## Crystals of space group R-3 that contain sulfur and their density, lattice parameter a, band gap and formation energy

For 6 crystals of space group R-3 that contain sulfur, the density, lattice parameter a, band gap and formation energy given below were obtained from LDA calculations carried out in VASP.

| crystal | density (g/cm³) | a (Å) | band gap (eV) | formation energy (eV/atom) |
|---|---|---|---|---|
| YMo6S8 | 6.0 | 8.90 | 0.00 | -1.1172 |
| LuMo6S8 | 6.6 | 8.89 | 0.00 | -1.0819 |
| HgSnS3 | 6.3 | 6.51 | 0.51 | -0.3892 |
| CdSnS3 | 5.1 | 6.50 | 0.42 | -0.5354 |
| MgGeS3 | 3.5 | 6.14 | 0.76 | -0.7909 |
| Cr2S3 | 4.5 | 5.66 | 0.00 | -0.7639 |

Density and lattice parameter a are positively correlated in this set: crystals whose density is higher mostly have a larger lattice parameter a. One exception concerns LuMo6S8 and YMo6S8. The density is higher for LuMo6S8 (6.6 g/cm³) than for YMo6S8 (6.0 g/cm³), whereas the lattice parameter a is smaller for LuMo6S8 (8.89 Å) than for YMo6S8 (8.90 Å). LuMo6S8 and MgGeS3 mark the two ends of the density range, at 6.6 g/cm³ and 3.5 g/cm³ respectively.